### Comparing crystals of space group Pm by densities of states near the Fermi level

Using PBEsol in FLEUR, we calculated the densities of states near the Fermi level of 10 crystals of space group Pm, and the results are collected in the table below. Each structure had first been relaxed with r2SCAN, a separate method from that used for the calculations themselves. The mean atomic mass is given by the formula of each crystal, not by the calculations.

| crystal | mean atomic mass (u) | DOS within 0.2 eV of the Fermi level (states/eV per atom) |
|---|---|---|
| HfTiW2Si4 | 88.3 | 0.62 |
| AlCu2Ag | 65.5 | 0.29 |
| PdPt3Si3Ge | 106.1 | 0.25 |
| Al5CuPt2 | 73.6 | 0.30 |
| TaNb3Si3Ge | 77.1 | 0.40 |
| In3CuAg2Sn2 | 107.6 | 0.43 |
| PdPt2RuSi4 | 88.7 | 0.27 |
| Zr2TiPdSi4 | 56.1 | 0.41 |
| Ir4SiGe3 | 126.9 | 0.52 |
| Ni2Pt2SiGe3 | 94.2 | 0.36 |

No crystal in the table has a density of states near the Fermi level above that of HfTiW2Si4, which comes to 0.62 states/eV per atom, and none falls below that of PdPt3Si3Ge, at 0.25 states/eV per atom. In this table, the density of states near the Fermi level does not rise or fall in any consistent way with the mean atomic mass. HfTiW2Si4 and PdPt2RuSi4 have almost the same mean atomic mass, 88.3 u and 88.7 u, yet their density of states near the Fermi level differs clearly: 0.62 states/eV per atom against 0.27 states/eV per atom.